Table lists 6 crystals that contain indium with band gap and effective electron mass, calculated with PBEsol in VASP 6.6.1. Mean atomic mass: taken from the formula, not computed.

| crystal | band gap (eV) | mean atomic mass (u) | electron mass (mₑ) |
|---|---|---|---|
| InAlN2 (P-6m2) | 0.7 | 42.5 | 0.14 |
| Sc2Al3In3O12 (R3) | 3.1 | 35.4 | 0.34 |
| Al2GaInBN5 (R3m) | 1.1 | 31.9 | 0.28 |
| NbInPt (half-Heusler) | 0.5 | 134.3 | 0.12 |
| ScInC3N6 (R3c) | 2.7 | 25.4 | 1.01 |
| ScGaIn2N4 (R-3m) | 1.2 | 50.0 | 0.29 |

Crystals with a larger band gap mostly have a larger effective electron mass as well. Sc2Al3In3O12 and ScInC3N6 go against the trend. Band gap: 3.1 eV and 2.7 eV. Effective electron mass: 0.34 mₑ and 1.01 mₑ, so the effective electron mass of Sc2Al3In3O12 is smaller. The 3 crystals that contain scandium average 2.3 eV in band gap. The others average 0.8 eV.

Calculated with PBEsol, band gaps tend to come out smaller than in measurement.